Calculations with PBEsol in SIESTA supply the effective hole mass and minimum direct gap of 9 crystals that contain gallium, and these values make up the table below. The structures on which these results rest had been relaxed with r2SCAN beforehand. The column of mean atomic masses is derived from the formulas and not from the calculations.

```
crystal	structure	mean atomic mass (u)	hole mass (mₑ)	minimum direct gap (eV)
Ga5As3P2	Imm2	63.53	0.1	1.02
Ga2CdS4	spinel	54.30	0.7	1.62
AlGa2As2P	Cm	57.87	0.2	1.39
AlGa7N8	Cm	39.19	0.5	2.18
Ga3B2P5	R3m	38.57	0.3	0.70
Ga2CdSe4	I-4	81.11	0.3	1.48
ScAl2Ga3N6	P-4m2	32.68	0.8	2.50
AlGa3B2N6	Cm	28.48	0.7	2.88
MgZnGa2In2O8	Pm	41.91	1.9	1.71
```

A larger effective hole mass is generally accompanied by a larger minimum direct gap in this table. The tendency does not hold in every case. Compare MgZnGa2In2O8 and AlGa3B2N6: the former has the larger effective hole mass (1.9 mₑ against 0.7 mₑ), but its minimum direct gap is smaller (1.71 eV against 2.88 eV). Of the crystals in the table, MgZnGa2In2O8 has the largest effective hole mass, at 1.9 mₑ, and Ga5As3P2 the smallest, at 0.1 mₑ.

Calculations of this kind leave open whether every one of these crystals can be made, and some of them exist only on paper.